**Mean nearest-neighbour distance and density of states near the Fermi level across crystals that contain vanadium**

Using ABINIT 10.8.3 with LDA, we calculated the mean nearest-neighbour distance and density of states near the Fermi level of 10 crystals that contain vanadium. The table summarises these values. The mean atomic mass is simply worked out from the formula, so it is not a result of the calculations.

| crystal | structure | mean nearest-neighbour distance (Å) | DOS within 0.2 eV of the Fermi level (states/eV per atom) | mean atomic mass (u) |
|---|---|---|---|---|
| VH | rock salt | 1.934 | 0.771 | 25.98 |
| VC | rock salt | 2.045 | 0.530 | 31.48 |
| NbVN2 | P-6m2 | 2.095 | 0.171 | 42.97 |
| V3Si | Pm-3n | 2.371 | 1.470 | 45.23 |
| V3Ge | Pm-3n | 2.398 | 1.475 | 56.36 |
| VRuSi | half-Heusler | 2.432 | 1.532 | 60.03 |
| VSi2 | P6_222 | 2.452 | 0.574 | 35.70 |
| V3Au | Pm-3n | 2.453 | 1.724 | 87.45 |
| VSi2 | P6_422 | 2.453 | 0.574 | 35.70 |
| V3Sn | Pm-3n | 2.499 | 1.461 | 67.88 |

Crystals with a higher mean atomic mass mostly have a larger mean nearest-neighbour distance as well, although this is a tendency rather than a strict rule. Not every pair follows this. Although V3Ge has a higher mean atomic mass than VSi2 (P6_422) (56.36 u against 35.70 u), its mean nearest-neighbour distance is smaller (2.398 Å against 2.453 Å). For the mean nearest-neighbour distance, the two extremes are V3Sn, at 2.499 Å, and VH, at 1.934 Å.